## Computed Poisson's ratio, maximum zone-centre phonon frequency without LO shift and elastic constant C12 of crystals that contain nickel

The Poisson's ratio, maximum zone-centre phonon frequency without LO shift and elastic constant C12 shown here for 12 crystals that contain nickel were obtained by calculation, with PET-OMat-S as the method and UPET 0.3.1 as the program.

<table>
<tr><th>crystal</th><th>structure</th><th>Poisson's ratio</th><th>max. phonon at Γ, no LO shift (cm⁻¹)</th><th>C12 (GPa)</th></tr>
<tr><td>NiPt3</td><td>Cu3Au type</td><td>0.350</td><td>198</td><td>187.8</td></tr>
<tr><td>FeNi3Pt4</td><td>P-4m2</td><td>0.328</td><td>223</td><td>185.2</td></tr>
<tr><td>NiIr</td><td>P-3m1</td><td>0.316</td><td>262</td><td>181.6</td></tr>
<tr><td>Al4Ni3Rh</td><td>Im-3m</td><td>0.348</td><td>367</td><td>152.0</td></tr>
<tr><td>CoNiSn</td><td>P3m1</td><td>0.404</td><td>250</td><td>142.8</td></tr>
<tr><td>Al8Co3Ni4Rh</td><td>P4/mmm</td><td>0.314</td><td>373</td><td>131.3</td></tr>
<tr><td>Ni2HgSi</td><td>P4/mmm</td><td>0.365</td><td>319</td><td>124.4</td></tr>
<tr><td>Al4Co3Ni</td><td>R3</td><td>0.308</td><td>396</td><td>113.2</td></tr>
<tr><td>NiIrSi4</td><td>P4/mmm</td><td>0.382</td><td>424</td><td>103.2</td></tr>
<tr><td>Al4CoNi</td><td>R-3m</td><td>0.331</td><td>310</td><td>83.1</td></tr>
<tr><td>Fe2Ni2Pt</td><td>I4mm</td><td>0.303</td><td>270</td><td>78.3</td></tr>
<tr><td>NiS</td><td>P4_2/mmc</td><td>0.402</td><td>408</td><td>39.4</td></tr>
</table>

The highest maximum zone-centre phonon frequency without LO shift in the table belongs to NiIrSi4, at 424 cm⁻¹, and the lowest to NiPt3, at 198 cm⁻¹. If we compare the elastic constant C12 with the maximum zone-centre phonon frequency without LO shift, the one generally rises as the other falls, though not in every case. Al8Co3Ni4Rh does not fit this tendency: its elastic constant C12 is higher than that of Fe2Ni2Pt (131.3 GPa against 78.3 GPa), yet its maximum zone-centre phonon frequency without LO shift is higher (373 cm⁻¹ against 270 cm⁻¹). If we separate out the 3 crystals that contain platinum, their mean maximum zone-centre phonon frequency without LO shift is 230 cm⁻¹, against 345 cm⁻¹ for the rest.